The table lists the formation energy and volume per atom of 14 crystals that contain indium, calculated with RPBE in SIESTA 5.4.2.

```
crystal,formation energy (eV/atom),volume per atom (Å³)
InB6Sb7 (R3m),0.3695,21.921
InNiCu (P3m1),0.1031,15.464
InAlSb2 (Pmm2),0.0896,27.176
Mg3In3Si2 (Pm),0.0877,24.036
Mg3In3SiGe (P1),0.0423,24.678
InNi2Sb (Pmn2_1),-0.0417,17.550
In7Au4Bi (Amm2),-0.1541,26.554
In3SbAsP (P3m1),-0.1869,32.026
Al6InSb7 (R3m),-0.1925,32.004
GaInTe2 (P4/mmm),-0.2628,30.254
GaInSe2 (P4/mmm),-0.3948,25.267
AlGaInP3 (P3m1),-0.4071,23.395
Mg2AlIn3S8 (R-3m),-0.8849,23.002
Al2GaInO6 (R3),-2.1136,10.401
```

In3SbAsP has the largest volume per atom in the table, 32.026 Å³, and Al2GaInO6 the smallest volume per atom, 10.401 Å³. The volume per atom says little about the formation energy in this set of crystals. Measured volumes are usually slightly smaller than those from RPBE, so its densities are slightly low.